## Crystals of space group Pm: calculated shear modulus, Debye temperature and minimum optical phonon frequency

We calculated the shear modulus, Debye temperature and minimum optical phonon frequency of 14 crystals of space group Pm with MACE-MPA-0 in MACE, and the table collects the results. The mean atomic mass was obtained from the chemical formula rather than from the calculations.

| crystal | shear modulus (GPa) | elastic Debye temperature (K) | min. optical phonon at Γ (cm⁻¹) | mean atomic mass (u) |
|---|---|---|---|---|
| Mg2In2HgPb | 6 | 99 | 16.37 | 114 |
| Cd8Te3Se2S3 | 14 | 175 | 26.96 | 96 |
| Ni3Au3Sn2 | 21 | 171 | 27.06 | 126 |
| Au3Pd5Sn8 | 22 | 180 | 36.75 | 130 |
| In6As4PN | 23 | 233 | 39.54 | 86 |
| Ni3CuAg2Sn2 | 31 | 246 | 51.86 | 87 |
| Y2GaInN4 | 38 | 351 | 76.46 | 52 |
| Ni2PdRuGe4 | 48 | 323 | 87.36 | 77 |
| Nb7NiSi8 | 60 | 412 | 60.49 | 58 |
| Co3Pd3Si2Ge | 60 | 371 | 67.35 | 69 |
| Ni6IrRuSi8 | 74 | 459 | 83.30 | 54 |
| Zr3HfSi3Ge | 98 | 468 | 102.13 | 76 |
| Si2SnPbO8 | 98 | 582 | 98.39 | 43 |
| Hf2SiGeO8 | 110 | 573 | 91.94 | 49 |

Among these crystals, Mg2In2HgPb has the lowest shear modulus, 6 GPa, while that of Hf2SiGeO8 is highest, 110 GPa. Comparing any two crystals, the one with the higher shear modulus usually has the higher Debye temperature too. The tendency does not hold for Ni3Au3Sn2 and Cd8Te3Se2S3. Although Ni3Au3Sn2 has the higher shear modulus, 21 GPa compared with 14 GPa, its Debye temperature of 171 K is lower than the 175 K of Cd8Te3Se2S3. A mean shear modulus of 83 GPa holds for the 6 crystals that contain silicon, against 25 GPa for the rest.